**Computed Poisson's ratios for crystals that contain nitrogen**

For 19 crystals that contain nitrogen, the table gives the Poisson's ratios. These are calculated values, obtained with SevenNet-0 in SevenNet. Note that the mean atomic mass comes from the formula alone, not from the calculations.

| crystal | Poisson's ratio | mean atomic mass (u) |
|---|---|---|
| Si3GeN4O2 (P1) | 0.23 | 24.5 |
| Si3Ge3N8 (R-3m) | 0.26 | 29.6 |
| Ti3CN2 (P-3m1) | 0.28 | 30.6 |
| Sr2NF (R-3m) | 0.30 | 52.1 |
| NaNO3 (R-3c) | 0.31 | 17.0 |
| ZrTiN2 (P4/mmm) | 0.31 | 41.8 |
| Si2Ge3SnN8 (Pm) | 0.32 | 36.1 |
| Zr7VN8 (P-3m1) | 0.33 | 50.1 |
| Al10GaInP6N6 (P1) | 0.33 | 30.2 |
| CsAuC2N2 (R-3) | 0.33 | 63.7 |
| Zr2HfN3 (I4/mmm) | 0.33 | 67.2 |
| ScInN2 (P-4m2) | 0.34 | 46.9 |
| GaInAsN (P3m1) | 0.34 | 68.4 |
| Zr2Hf3N5 (C2/m) | 0.34 | 78.8 |
| ZrHf3N4 (Pm-3m) | 0.34 | 85.3 |
| ZrHfMo2N4 (Pmm2) | 0.36 | 64.7 |
| HfMoN2 (P-6m2) | 0.38 | 75.6 |
| Ti3TaCN3 (P-6m2) | 0.40 | 47.3 |
| Hf2GeN4 (R3m) | 0.41 | 69.4 |

Crystals with a higher Poisson's ratio mostly have a higher mean atomic mass as well, though the trend is not strict. Compare Al10GaInP6N6 and Sr2NF. The Poisson's ratio is higher for Al10GaInP6N6 (0.33 against 0.30), but the mean atomic mass of Al10GaInP6N6 is lower (30.2 u against 52.1 u), contrary to the trend. Ti3TaCN3 and Zr2HfN3 also go against the tendency. The Poisson's ratio of Ti3TaCN3 is higher (0.40 against 0.33), but its mean atomic mass (47.3 u) is lower than that of Zr2HfN3 (67.2 u). The Poisson's ratio spans from 0.23 for Si3GeN4O2 to 0.41 for Hf2GeN4.